### Computed elastic constant C12 and elastic constant C44 for crystals of two elements

The table lists the elastic constant C12 and elastic constant C44 of 18 crystals of two elements, calculated with r2SCAN in VASP.

```
crystal,structure,C12 (GPa),C44 (GPa)
RbCl,rock salt,5,5
La3Mg,Cu3Au type,19,22
Li3Pb,Fm-3m,22,33
NiSe,P4_2/mmc,23,5
La3Al,Cu3Au type,29,25
CaHg,CsCl type,31,31
InAs,Pa-3,36,31
Si5Sn,P3m1,44,51
HgSe,zinc blende,45,21
PbO,rock salt,61,32
CdAu,WC type,71,42
MoSi2,P6_222,76,156
SnC,P6_3mc,85,80
InAu,NiAs type,85,35
HfSe,NiAs type,94,139
NiO,P4_2/mmc,96,43
IrPb,NiAs type,110,82
HfRu,CsCl type,110,88
```

Across the table, elastic constant C44 and elastic constant C12 largely rise together. Li3Pb and HgSe do not follow this: Li3Pb has the higher elastic constant C44 (33 GPa against 21 GPa), but its elastic constant C12 is lower (22 GPa against 45 GPa).